Here we have 6 elemental crystals, and for each of them the transverse speed of sound, elastic constant C44 and maximum zone-centre phonon frequency without LO shift as calculated with EAM. The calculations were run in LAMMPS.

| crystal | transverse speed of sound (km/s) | C44 (GPa) | max. phonon at Γ, no LO shift (cm⁻¹) |
|---|---|---|---|
| Ru (hcp) | 3.95 | 199.8 | 317.9 |
| Pd (P6_3/mmc) | 2.03 | 38.5 | 209.7 |
| Au (P6_3/mmc) | 1.21 | 22.4 | 119.0 |
| Ti (P6/mmm) | 2.71 | 15.1 | 284.6 |
| Au (hcp) | 1.22 | 21.7 | 117.1 |
| Re (hcp) | 2.83 | 158.8 | 249.2 |

No crystal in the table exceeds Ru in transverse speed of sound, which reaches 3.95 km/s there, and none falls below Au (P6_3/mmc), at 1.21 km/s. The maximum zone-centre phonon frequency without LO shift and the transverse speed of sound tend to move together. A higher maximum zone-centre phonon frequency without LO shift usually comes with a higher transverse speed of sound, but not in every case. Au (P6_3/mmc) does not fit this tendency: its maximum zone-centre phonon frequency without LO shift is higher than that of Au (hcp) (119.0 cm⁻¹ against 117.1 cm⁻¹), yet its transverse speed of sound is lower (1.21 km/s against 1.22 km/s).